### Table of isotopically pure lattice thermal conductivity at 300 K and elastic constant C12 for crystals of three elements

For 6 crystals of three elements, the table gives the isotopically pure lattice thermal conductivity at 300 K and elastic constant C12 as calculated with PBEsol using GPAW. The mean atomic mass is not a calculated result but follows from the formula.

```
crystal	structure	mean atomic mass (u)	lattice thermal conductivity at 300 K, single isotopes (W/(m K))	C12 (GPa)
RbMgF3	cubic perovskite	33.35	5	45.17
Al2AsP	P3m1	39.96	46	55.60
CsMgF3	cubic perovskite	42.84	4	51.44
In2BP3	I-4m2	55.56	12	40.55
GePbC2	P-4m2	75.96	118	34.17
CsScSe2	R-3m	83.95	3	21.75
```

Al2AsP has the highest elastic constant C12 in the table (55.60 GPa). The lowest belongs to CsScSe2 (21.75 GPa). Where the mean atomic mass is higher, the elastic constant C12 is usually lower. Compared with RbMgF3, Al2AsP has the higher mean atomic mass (39.96 u against 33.35 u) and still the higher elastic constant C12 (55.60 GPa against 45.17 GPa).